Mean nearest-neighbour distance and surface energy of films with (11-20) faces

The table below lists mean nearest-neighbour distance and surface energy for 8 films with (11-20) faces, calculated with MACE-MPA-0+D3(BJ) in MACE.

| crystal | crystal structure | film | mean nearest-neighbour distance (Å) | surface energy (J/m²) |
|---|---|---|---|---|
| CdSnO3(11-20) | R-3 | 11.0 Å | 2.086 | 1.405 |
| HfSiC2(11-20) | R3m | 6.6 Å | 1.899 | 1.421 |
| MgTe(11-20) | wurtzite | 6.8 Å | 2.745 | 0.460 |
| MgZnCdO3(11-20) | P3m1 | 8.4 Å | 1.979 | 1.154 |
| Li2NbBiO6(11-20) | R-3 | 5.2 Å | 1.957 | 0.979 |
| GaIn2P3(11-20) | P3m1 | 8.1 Å | 2.434 | 0.768 |
| ZnO(11-20) | wurtzite | 4.9 Å | 1.923 | 1.265 |
| ZnS(11-20) | R3m | 3.8 Å | 2.267 | 0.568 |

Crystals with a larger mean nearest-neighbour distance mostly have a lower surface energy. An exception: CdSnO3(11-20) has a mean nearest-neighbour distance of 2.086 Å against 1.957 Å for Li2NbBiO6(11-20), so the larger value, but a surface energy of 1.405 J/m² against 0.979 J/m², which is higher.